The table below lists the maximum gap near the Fermi level, change in volume per atom and distance to the site's neighbours of 11 point defects in crystals that contain germanium, all calculated with PBEsol in the unnamed code.

```
crystal	crystal structure	defect	max. gap near the Fermi level (eV)	change in volume (%)	mean distance to neighbours (Å)
LiGe2N3	Cmc2_1	Al-doped, cell of 36 atoms	2.752	0.2	1.87
BeCdGe2P4	I-4	Cu-doped, cell of 40 atoms	0.818	-1.9	2.24
Ga4GeO8	C2/m	Pb-doped, cell of 26 atoms	1.224	6.5	2.25
GeN2	Pa-3	6.25% F	1.993	2.0	2.03
GeO2	Pbcn	Cu-doped, cell of 24 atoms	1.524	0.4	1.94
CdCu2GeS4	Pmn2_1	Ag-doped, cell of 32 atoms	0.535	-0.6	2.49
Ge2TeS	Cm	25% I, −2% biaxial strain in the (100) plane	0.459	10.1	2.99
Si2Ge3SnN8	Pm	O-doped, cell of 28 atoms	1.426	1.8	1.92
Ge2SnN4	Imma	O-doped, cell of 28 atoms	0.350	1.6	2.13
Ge	P4_32_12	Sn-doped, cell of 48 atoms	0.570	0.9	2.63
In2SiGeO7	Cm	Sb-doped, cell of 44 atoms	2.069	2.4	1.93
```

A larger maximum gap near the Fermi level generally goes with a smaller distance to the site's neighbours here, although individual crystals may not follow it. Sn-doped Ge and O-doped Ge2SnN4 do not fit the pattern. The maximum gap near the Fermi level of Sn-doped Ge, 0.570 eV, is larger than that of O-doped Ge2SnN4, 0.350 eV, but its distance to the site's neighbours is larger: 2.63 Å versus 2.13 Å. Splitting the table helps: the 4 entries that contain nitrogen average 1.99 Å in distance to the site's neighbours, the remaining ones 2.35 Å. The largest distance to the site's neighbours in the table belongs to Ge2TeS with 25% I, at 2.99 Å, and the smallest distance to the site's neighbours to Al-doped LiGe2N3, at 1.87 Å.